**Computed densities of states near the Fermi level of crystals of two elements**

We calculated the densities of states near the Fermi level of 13 crystals of two elements with PBE in Elk. The table gives the values. The crystal structures had been relaxed beforehand with r2SCAN. The mean atomic mass was derived from the formula of each crystal rather than calculated.

| crystal | structure | DOS within 0.2 eV of the Fermi level (states/eV per atom) | mean atomic mass (u) |
|---|---|---|---|
| MoB | Cmcm | 0.457 | 53 |
| TiSi2 | Fddd | 0.368 | 35 |
| Pt3Sn | Cu3Au type | 0.297 | 176 |
| In3Bi | Fm-3m | 0.530 | 138 |
| MgPd | CsCl type | 0.426 | 65 |
| BaAu5 | P6/mmm | 0.485 | 187 |
| Nb3Sn | Pm-3n | 1.472 | 99 |
| Mg2Pb | antifluorite | 0.096 | 85 |
| PdSn | Pnma | 0.243 | 113 |
| ZrSi2 | I4/mmm | 0.783 | 49 |
| Be2Ge | antifluorite | 0.091 | 30 |
| RbAu5 | P6/mmm | 0.224 | 178 |
| In4Ag3 | Amm2 | 0.360 | 112 |

The highest density of states near the Fermi level in the table was found for Nb3Sn (1.472 states/eV per atom), the lowest density of states near the Fermi level for Be2Ge (0.091 states/eV per atom). The values did not reveal any clear link between the mean atomic mass and the density of states near the Fermi level.